For 10 crystals of space group Cm that contain sulfur, the table gives band gap and formation energy. Everything in it was computed with PBE+D3(BJ) in VASP 6.6.1. Mean atomic mass is just worked out from the formula, so it isn't a computed result like the other columns.

```
crystal,band gap (eV),mean atomic mass (u),formation energy (eV/atom)
Ti2TeSe2S,0.000,69,-1.0873
ReMo2Se3S3,0.000,79,-0.6419
Nb3MoS8,0.000,53,-1.1281
Nb2W3Se5S5,0.000,86,-0.8516
Ta2W2Te3S5,0.000,106,-0.6958
TiPt2Se4S2,0.175,91,-0.6287
GeSn2Se4S2,0.208,77,-0.3267
BiSbTe2S,0.257,124,-0.2249
W4Te3S5,0.691,107,-0.5945
GaIn3S4,0.839,68,-0.6041
```

Going up in formation energy, the band gap mostly goes up as well: a higher formation energy tends to come with a larger band gap. GeSn2Se4S2 and GaIn3S4 go against it. The formation energy of GeSn2Se4S2 is higher than that of GaIn3S4 (-0.3267 eV/atom and -0.6041 eV/atom), but the band gap of GeSn2Se4S2 is smaller: 0.208 eV compared with 0.839 eV.